**Calculated effective hole mass and band gap of crystals of four elements**

This table gives the effective hole mass and band gap for 10 crystals of four elements. The values come from calculations with vdW-DF-cx, done in SIESTA. All structures had first been relaxed with PBE. The mean atomic mass depends only on the formula, not on the calculations. Not every crystal here has been made. Calculations of this kind cannot tell whether it can be. Some are known only on paper.

| crystal | hole mass (mₑ) | mean atomic mass (u) | band gap (eV) |
|---|---|---|---|
| Cs2SnPbCl6 (P4/mmm) | 0.15 | 80.44 | 1.42 |
| Mg2Zn2Te3Se (R3m) | 0.29 | 80.14 | 1.41 |
| Al7Sb3AsP3 (P1) | 0.31 | 51.57 | 1.20 |
| ZnBe3Te2S2 (R3m) | 0.35 | 51.47 | 1.93 |
| La2HfPbO6 (R-3) | 0.94 | 75.95 | 2.55 |
| Sr2CaTi2O7 (I4mm) | 1.33 | 35.25 | 1.82 |
| Sr4AlSbO8 (C2/m) | 2.57 | 44.80 | 2.32 |
| ZnCdSn2O6 (R3) | 2.60 | 51.12 | 1.00 |
| GaIn2BiO6 (R3) | 2.72 | 60.43 | 1.96 |
| Sc2Al2BN5 (R3m) | 5.57 | 22.47 | 2.12 |

In most cases, a higher mean atomic mass goes with a smaller effective hole mass. GaIn2BiO6 does not fit the pattern when set beside Sr2CaTi2O7. Its mean atomic mass is higher (60.43 u against 35.25 u). Its effective hole mass is larger (2.72 mₑ against 1.33 mₑ). La2HfPbO6 is another exception. Its mean atomic mass is higher than that of Al7Sb3AsP3, at 75.95 u against 51.57 u. Yet its effective hole mass is larger, at 0.94 mₑ against 0.31 mₑ. The mean atomic mass is almost equal for ZnBe3Te2S2 (51.47 u) and ZnCdSn2O6 (51.12 u). The effective hole mass, however, is 0.35 mₑ for ZnBe3Te2S2 and 2.60 mₑ for ZnCdSn2O6. If only the 3 crystals that contain aluminium are counted, the mean effective hole mass is 2.82 mₑ. The other crystals give a mean of 1.20 mₑ.